The table lists 15 point defects in crystals that contain magnesium together with their maximum gap near the Fermi level and maximum atomic spin moment, calculated with LDA in SIESTA. Structural relaxation preceded the calculations and was carried out with PBEsol.

```json
[
  {"crystal": "MgMnS3", "crystal structure": "R-3", "defect": "Cr-doped, cell of 30 atoms", "max. gap near the Fermi level (eV)": 0.33, "max. spin moment of an atom (μB)": 2.5},
  {"crystal": "MgZnCd2O4", "crystal structure": "Amm2", "defect": "Zn vacancy, cell of 31 atoms", "max. gap near the Fermi level (eV)": 0.58, "max. spin moment of an atom (μB)": 0.4},
  {"crystal": "MgZnO2", "crystal structure": "P3m1", "defect": "Ag-doped, +3% biaxial strain in the (0001) plane, cell of 36 atoms", "max. gap near the Fermi level (eV)": 0.95, "max. spin moment of an atom (μB)": 0.4},
  {"crystal": "MgZnCdO3", "crystal structure": "Imm2", "defect": "Cd vacancy, cell of 29 atoms", "max. gap near the Fermi level (eV)": 1.13, "max. spin moment of an atom (μB)": 0.3},
  {"crystal": "Mg2ZnCdO4", "crystal structure": "Pm", "defect": "Mg vacancy (site 2 of 2), +0.8% biaxial strain in the (001) plane, cell of 31 atoms", "max. gap near the Fermi level (eV)": 1.53, "max. spin moment of an atom (μB)": 0.3},
  {"crystal": "Mg3ZnSn2O8", "crystal structure": "R-3m", "defect": "Al-doped, cell of 28 atoms", "max. gap near the Fermi level (eV)": 1.64, "max. spin moment of an atom (μB)": 0.1},
  {"crystal": "MgSiN2", "crystal structure": "Pna2_1", "defect": "N vacancy (site 1 of 2), cell of 31 atoms", "max. gap near the Fermi level (eV)": 1.91, "max. spin moment of an atom (μB)": 0.3},
  {"crystal": "Mg5ZnS6", "crystal structure": "Cmmm", "defect": "Mg vacancy (site 3 of 3), cell of 23 atoms", "max. gap near the Fermi level (eV)": 1.93, "max. spin moment of an atom (μB)": 0.0},
  {"crystal": "Cs2Mg2I3Br3", "crystal structure": "P-6m2", "defect": "Al-doped, cell of 30 atoms", "max. gap near the Fermi level (eV)": 2.12, "max. spin moment of an atom (μB)": 0.4},
  {"crystal": "MgZnW2O8", "crystal structure": "P2", "defect": "W vacancy (site 2 of 2), cell of 23 atoms", "max. gap near the Fermi level (eV)": 2.32, "max. spin moment of an atom (μB)": 1.2},
  {"crystal": "Mg2Ga3InO8", "crystal structure": "R-3m", "defect": "Mg vacancy, cell of 27 atoms", "max. gap near the Fermi level (eV)": 2.59, "max. spin moment of an atom (μB)": 0.4},
  {"crystal": "K2MgH4", "crystal structure": "I4/mmm", "defect": "12.5% O, +3.6% biaxial strain in the (001) plane", "max. gap near the Fermi level (eV)": 3.00, "max. spin moment of an atom (μB)": 0.2},
  {"crystal": "MgF2", "crystal structure": "P4_2/mnm", "defect": "Se-doped, −1% biaxial strain in the (001) plane, cell of 24 atoms", "max. gap near the Fermi level (eV)": 3.19, "max. spin moment of an atom (μB)": 0.7},
  {"crystal": "Mg2SiSnO6", "crystal structure": "R3", "defect": "Mg-on-Sn antisite, cell of 40 atoms", "max. gap near the Fermi level (eV)": 3.49, "max. spin moment of an atom (μB)": 0.2},
  {"crystal": "MgSO4", "crystal structure": "Pnma", "defect": "3.12% N", "max. gap near the Fermi level (eV)": 4.43, "max. spin moment of an atom (μB)": 0.6}
]
```

No systematic dependence of the maximum gap near the Fermi level on the maximum atomic spin moment can be discerned among the crystals listed. The maximum atomic spin moment ranges from 0.0 μB for the Mg vacancy in Mg5ZnS6 to 2.5 μB for Cr-doped MgMnS3.